This page gathers lattice parameter a, effective electron mass and effective hole mass for 14 crystals of space group P-4m2 that contain selenium. None of these numbers are measured. They come from PBEsol calculations run in GPAW 26.7.0.

| crystal | a (Å) | electron mass (mₑ) | hole mass (mₑ) |
|---|---|---|---|
| Be4Te3Se | 3.89 | 0.35 | 0.30 |
| CsKZnSe2 | 4.76 | 0.29 | 1.04 |
| ZnPbSe2 | 4.22 | 0.28 | 0.41 |
| CsKCdSe2 | 4.91 | 0.27 | 1.13 |
| Mg4Te3Se | 4.47 | 0.19 | 0.45 |
| LiInSe2 | 4.13 | 0.15 | 0.40 |
| Zn2SeS | 3.88 | 0.13 | 0.28 |
| Zn2TeSe | 4.14 | 0.09 | 0.19 |
| Zn4Te3Se | 4.22 | 0.09 | 0.19 |
| Cd2SeS | 4.20 | 0.08 | 0.21 |
| ZnCdSe2 | 4.12 | 0.07 | 0.17 |
| ZnCdTeSe | 4.28 | 0.06 | 0.15 |
| Cd4Te3Se | 4.52 | 0.05 | 0.14 |
| Cd2TeSe | 4.44 | 0.05 | 0.12 |

In this table there is no clear relation between effective hole mass and lattice parameter a. The largest lattice parameter a in the table belongs to CsKCdSe2 (4.91 Å). The smallest lattice parameter a belongs to Zn2SeS (3.88 Å).